Longitudinal speed of sound and formation energy of crystals that contain titanium

The workflow computed longitudinal speed of sound and formation energy for 9 crystals that contain titanium. It used PET-OMat-S as the method and UPET 0.3.1 as the program. The results are collected in the following table.

| crystal | structure | longitudinal speed of sound (km/s) | formation energy (eV/atom) |
|---|---|---|---|
| Ti2Ni | antifluorite | 5.0 | 0.047 |
| TiSi3C4 | P-4m2 | 9.5 | -0.152 |
| Ti2AlCu | I4/mmm | 5.8 | -0.242 |
| TiAlNi2 | Heusler | 6.3 | -0.627 |
| HfTi2MoSi4 | Pm | 6.5 | -0.636 |
| TiSnS4 | P-4m2 | 4.5 | -0.794 |
| Ti4CrN3 | P6_3/mmc | 8.0 | -1.294 |
| HfTiN2 | R3m | 6.1 | -1.487 |
| Zr6TiN7 | R-3m | 7.7 | -1.792 |

The formation energy ranges from -1.792 eV/atom for Zr6TiN7 to 0.047 eV/atom for Ti2Ni. In this table, the longitudinal speed of sound and the formation energy show no clear relation.